**On the lattice parameter a and formation energy of crystals of space group P3m1 that contain tellurium**

The table below lists the lattice parameter a and formation energy of 9 crystals of space group P3m1 that contain tellurium, all calculated at the PBE level with ABINIT.

\begin{tabular}{lrr}
\hline
crystal & a (Å) & formation energy (eV/atom) \\
\hline
MgZn2TeS2 & 4.10 & -0.8482 \\
MgZnTe2 & 4.47 & -0.6586 \\
Zn4TeSeS2 & 4.03 & -0.6470 \\
Zn2CdTeS2 & 4.15 & -0.5937 \\
Zn2HgTeS2 & 4.16 & -0.4251 \\
Zn2Cd3HgTe6 & 4.57 & -0.3882 \\
CdPbTe2 & 4.70 & -0.3279 \\
HgCdTe2 & 4.69 & -0.3082 \\
HgZnTe2 & 4.53 & -0.2842 \\
\hline
\end{tabular}

On the whole, crystals with a higher formation energy also have a larger lattice parameter a, though the tendency is not without exceptions. Compare Zn2CdTeS2 with MgZnTe2. With -0.5937 eV/atom against -0.6586 eV/atom, Zn2CdTeS2 has a higher formation energy, yet its lattice parameter a of 4.15 Å is smaller than the 4.47 Å of MgZnTe2. If one separates the 4 crystals that contain sulfur from the others, the mean lattice parameter a is 4.11 Å in the first group and 4.59 Å in the second. Not all of these crystals need be obtainable in practice, and calculations of this sort cannot settle the matter. Some exist only on paper.